The table below gives the mean nearest-neighbour distance and density of states near the Fermi level for 10 sheets that contain tantalum. All values were obtained from r2SCAN+D3(BJ) calculations carried out in the unnamed code.

```
crystal             form  mean nearest-neighbour distance (Å)  DOS within 0.2 eV of the Fermi level (states/eV per atom)
TaVS5           2 layers                                 2.23                                                       0.21
TaMo4Se10       2 layers                                 2.53                                                       0.33
HfTaNb2S8   single layer                                 2.47                                                       0.36
ZrTaSn2Se8  single layer                                 2.65                                                       0.16
TaTeS       single layer                                 2.58                                                       0.95
Ta5Te2          2 layers                                 2.87                                                       0.59
Ta2PdSe5    single layer                                 2.55                                                       0.16
TaWMoS6         2 layers                                 2.41                                                       0.29
TaS2            5 layers                                 2.46                                                       0.52
TaMo3Se8        2 layers                                 2.53                                                       0.35
```

With a mean nearest-neighbour distance of 2.87 Å, Ta5Te2 stands at the upper end of the range, while TaVS5, at 2.23 Å, marks the lower end. The density of states near the Fermi level does not follow the mean nearest-neighbour distance in any clear way across the table.